**Point defects in crystals that contain zirconium compared by gap between filled and empty levels and maximum atomic spin moment**

The table lists the gap between filled and empty levels and maximum atomic spin moment of 11 point defects in crystals that contain zirconium, calculated with LAK in VASP. The calculations used crystal structures relaxed with PBE.

```
crystal    crystal structure                             defect  gap between filled and empty levels (eV)  max. spin moment of an atom (μB)
BaZrO3      cubic perovskite                             25% Fe                                       0.0                             3.719
ZrHfSi2O8              I-4m2                             25% Fe                                       0.0                             3.365
ZrTiO4                  P2_1          V-doped, cell of 24 atoms                                       0.9                             1.023
Zr3GeO8                I-42m                            16.7% V                                       1.1                             0.986
Zr3HfO8                 Amm2         Nb-doped, cell of 24 atoms                                       0.5                             0.776
Zr2HfTiO8              I-42m         Nb-doped, cell of 24 atoms                                       0.3                             0.710
ZrHf3O8                I-42m  Li interstitial, cell of 25 atoms                                       0.7                             0.701
ZrO2                I4_1/amd       Zr vacancy, cell of 29 atoms                                       1.1                             0.631
ZrHfO4                 P-4m2          N-doped, cell of 24 atoms                                       1.1                             0.512
Zr3Ge3N8                  R3          C-doped, cell of 28 atoms                                       1.6                             0.453
ZrP2O7                  Pa-3         Cl-doped, cell of 40 atoms                                       1.6                             0.282
```

The maximum atomic spin moment and the gap between filled and empty levels tend to change in opposite directions: crystals with a larger maximum atomic spin moment mostly have a smaller gap between filled and empty levels. This does not hold for V-doped ZrTiO4 and Nb-doped Zr2HfTiO8: V-doped ZrTiO4 has the larger maximum atomic spin moment of the two, 1.023 μB compared with 0.710 μB, while its gap between filled and empty levels of 0.9 eV is larger than the 0.3 eV of Nb-doped Zr2HfTiO8. For the 5 crystals that contain hafnium, the mean gap between filled and empty levels is 0.5 eV. The rest have a mean of 1.1 eV.